**Calculated ionisation energy and energy above the bulk for sheets that contain oxygen**

Here are 8 sheets that contain oxygen, and for each one we've got the ionisation energy and energy above the bulk, computed with PBE+D3(BJ) using GPAW 26.7.0.

| crystal | form | ionisation energy (eV) | energy above the bulk (J/m²) |
|---|---|---|---|
| MgZnH4O4 | single layer | 3.9 | 0.58 |
| CaCdH4O4 | 2 layers | 4.6 | 0.50 |
| ZnSn2O3 | single layer | 5.2 | 0.34 |
| TeO2 | single layer | 6.0 | 0.52 |
| Mn2CrO6 | single layer | 7.2 | 0.26 |
| NiPtO4 | 2 layers | 7.3 | 0.41 |
| SI2O6 | single layer | 7.4 | 0.23 |
| MnC2O6 | 2 layers | 8.4 | 0.11 |

Of all the crystals listed, MnC2O6 comes out with the highest ionisation energy, 8.4 eV, while MgZnH4O4 has the lowest, 3.9 eV. Energy above the bulk and ionisation energy mostly pull in opposite directions in this table. It doesn't hold for TeO2 compared with CaCdH4O4. Its energy above the bulk is higher (0.52 J/m² against 0.50 J/m²), yet its ionisation energy, at 6.0 eV, is higher than that of CaCdH4O4, at 4.6 eV.